Here are 10 crystals of space group P-62m that contain germanium with their density and lattice parameter a. Every value was computed with PBEsol, and the runs were done in GPAW.

| crystal | density (g/cm³) | a (Å) |
|---|---|---|
| Ni6Ge2P | 8.6 | 6.1034 |
| Ti6SiGe2 | 5.4 | 6.8564 |
| TiCoGe | 7.5 | 6.0929 |
| TiNbGe | 7.3 | 6.8540 |
| NbCrGe | 8.4 | 6.6956 |
| LaFeGe | 7.1 | 7.0019 |
| PdWGe | 13.5 | 6.2607 |
| Mo6Si2Ge | 8.9 | 6.9737 |
| TiTaGe | 10.4 | 6.8347 |
| Ta3V7Ge6 | 9.6 | 7.3577 |

At the top of the range, the lattice parameter a of Ta3V7Ge6 is largest, at 7.3577 Å. At the bottom sits TiCoGe, with 6.0929 Å. Sorting by lattice parameter a leaves the density without a clear pattern. Ti6SiGe2 and TiTaGe have nearly the same lattice parameter a (6.8564 Å and 6.8347 Å), but their values of density differ clearly: 5.4 g/cm³ against 10.4 g/cm³.